Table of band gap and mean nearest-neighbour distance: sheets that contain tin

We ran PBEsol+D3 calculations in GPAW 26.7.0 for 6 sheets that contain tin, and the table shows the resulting band gap and mean nearest-neighbour distance.

| crystal | form | band gap (eV) | mean nearest-neighbour distance (Å) |
|---|---|---|---|
| SnO | single layer | 3.0 | 2.218 |
| SnO2 | 3 layers | 2.3 | 2.092 |
| SnS2 | single layer | 1.5 | 2.563 |
| SnSe2 | 2 layers | 0.6 | 2.705 |
| SnSeS | turned 180°, Se over S | 0.5 | 2.617 |
| SnTe2 | single layer | 0.0 | 2.925 |

- The largest mean nearest-neighbour distance in this set belongs to SnTe2 (2.925 Å). The smallest belongs to SnO2 (2.092 Å).
- The band gap mostly runs against the mean nearest-neighbour distance: when the mean nearest-neighbour distance is larger, the band gap is usually smaller.
- One exception is SnO. Its mean nearest-neighbour distance is larger than that of SnO2 (2.218 Å against 2.092 Å), yet its band gap is larger (3.0 eV against 2.3 eV).